## Crystals of space group Cmcm: calculated band gaps

Here are the band gaps I calculated for 10 crystals of space group Cmcm, using PBEsol as implemented in GPAW 26.7.0. I should add that the structures used here had already been relaxed with PBE. The mean atomic mass follows from the formula of each crystal and is not one of the calculated results.

```
crystal	mean atomic mass (u)	band gap (eV)
Hf2Ag	155	0.0
Y3TaO7	51	3.4
KZrAgS3	56	0.8
CeNiSi2	64	0.0
CoCu2Sn	76	0.0
WO3	58	1.3
AlCl3	33	2.9
MgSO4	20	5.5
MgTi2O5	25	2.8
TaSbSe5	100	0.0
```

Averaged over the 4 crystals that contain oxygen, the band gap is 3.2 eV, compared with 0.6 eV for the rest. The mean atomic mass tends to move opposite to the band gap, in the sense that crystals whose band gap is larger mostly have a lower mean atomic mass. An example that does not follow the pattern is Y3TaO7, whose band gap of 3.4 eV exceeds the 2.8 eV of MgTi2O5, while the mean atomic mass of Y3TaO7 (51 u) is higher than that of MgTi2O5 (25 u).